# Exercise: Fermi velocity and mean nearest-neighbour distance for a set of crystals of two elements

The table below lists the Fermi velocity and mean nearest-neighbour distance of 14 crystals of two elements, all calculated with PBE in Quantum ESPRESSO.

| crystal | structure | mean Fermi velocity (×10⁵ m/s) | mean nearest-neighbour distance (Å) |
|---|---|---|---|
| AuBi2 | P6/mmm | 9.30 | 3.16 |
| PtRh3 | P-6m2 | 3.27 | 2.70 |
| FeCo3 | P4/mmm | 3.12 | 2.48 |
| CuRh | NiAs type | 2.82 | 2.64 |
| RuW | P4/mmm | 5.98 | 2.76 |
| SiPb3 | P3m1 | 4.77 | 2.80 |
| Zr3Hf | Pmmm | 3.67 | 3.16 |
| InSb | P4/mmm | 10.79 | 3.08 |
| TiTa | Cmmm | 3.46 | 2.84 |
| PdPt | R-3m | 3.17 | 2.79 |
| InCu | CsCl type | 10.86 | 2.84 |
| CaSi | NiAs type | 9.18 | 3.06 |
| Cd2Bi | P6/mmm | 8.65 | 3.08 |
| AgW3 | Cu3Au type | 6.19 | 2.84 |

As a general tendency, where the mean nearest-neighbour distance is larger, the Fermi velocity is higher too. Compare Zr3Hf with InCu. The mean nearest-neighbour distance of Zr3Hf is larger (3.16 Å against 2.84 Å), while its Fermi velocity is lower (3.67 ×10⁵ m/s against 10.86 ×10⁵ m/s). A further case runs against the trend. For TiTa the mean nearest-neighbour distance is 2.84 Å and for RuW it is 2.76 Å, so TiTa has the larger mean nearest-neighbour distance. Even so, the Fermi velocity of TiTa, 3.46 ×10⁵ m/s, is lower than the 5.98 ×10⁵ m/s of RuW.